For 7 crystals of space group Fm-3m, the table lists minimum direct gaps as calculated at the vdW-DF2 level in SIESTA. Structural relaxation was done separately, with PBEsol, before these runs. The mean atomic mass is not a calculated result but follows directly from the formula.

| crystal | minimum direct gap (eV) | mean atomic mass (u) |
|---|---|---|
| Cs2YAgCl6 | 4.154 | 67.53 |
| Cs2AgSbCl6 | 2.451 | 70.81 |
| K2LuAgI6 | 2.357 | 112.24 |
| Cs2LaAgCl6 | 3.470 | 72.53 |
| K2LuAuI6 | 1.530 | 121.15 |
| Sr2TiGeO6 | 2.810 | 39.17 |
| K2LuCuI6 | 2.086 | 107.81 |

I find the largest value of minimum direct gap for Cs2YAgCl6, 4.154 eV, and the smallest for K2LuAuI6, 1.530 eV. As a rule, a larger minimum direct gap goes with a lower mean atomic mass here, with some exceptions. Cs2YAgCl6 goes against this. Its minimum direct gap is larger than that of Sr2TiGeO6 (4.154 eV against 2.810 eV), yet its mean atomic mass is higher (67.53 u against 39.17 u). Replacing one element by the next in its group does not shift the minimum direct gap consistently (K2LuCuI6 2.086 eV, K2LuAgI6 2.357 eV, K2LuAuI6 1.530 eV).